Below are 11 crystals that contain antimony. Their density and volume per atom come from rev-vdW-DF2 calculations carried out in VASP.

```
crystal,density (g/cm³),volume per atom (Å³)
Bi5SbTe4S5 (Cm),6.8,29.836
Ge2BiSbTe5 (R3m),6.6,31.277
GaGe2SbTe5 (P3m1),6.3,28.394
TiSb2O6F2 (P-3m1),4.5,14.161
BiSbS4 (P-1),5.4,23.613
Ni2Sb2Se3S3 (R3),5.3,21.910
Sb2Te2Se (R3m),6.3,30.621
AlGaSbAs (R3m),4.6,26.624
Bi3SbTe4Se2 (Pm),7.3,32.375
GeSb4Te6S (P-3m1),6.2,30.453
Sb2Te2Se (R-3m),6.2,30.820
```

- A larger volume per atom tends to go with a higher density in this table.
- Sb2Te2Se (R-3m) and Bi5SbTe4S5 go against this tendency: Sb2Te2Se (R-3m) has the larger volume per atom (30.820 Å³ against 29.836 Å³), yet its density, 6.2 g/cm³, is lower than that of Bi5SbTe4S5, 6.8 g/cm³.
- Mean atomic mass in u, divided by volume per atom in Å³ and multiplied by 1.6605, gives the density in g/cm³.
- A mean volume per atom of 30.539 Å³ holds for the 7 crystals that contain tellurium, against 21.577 Å³ for the rest.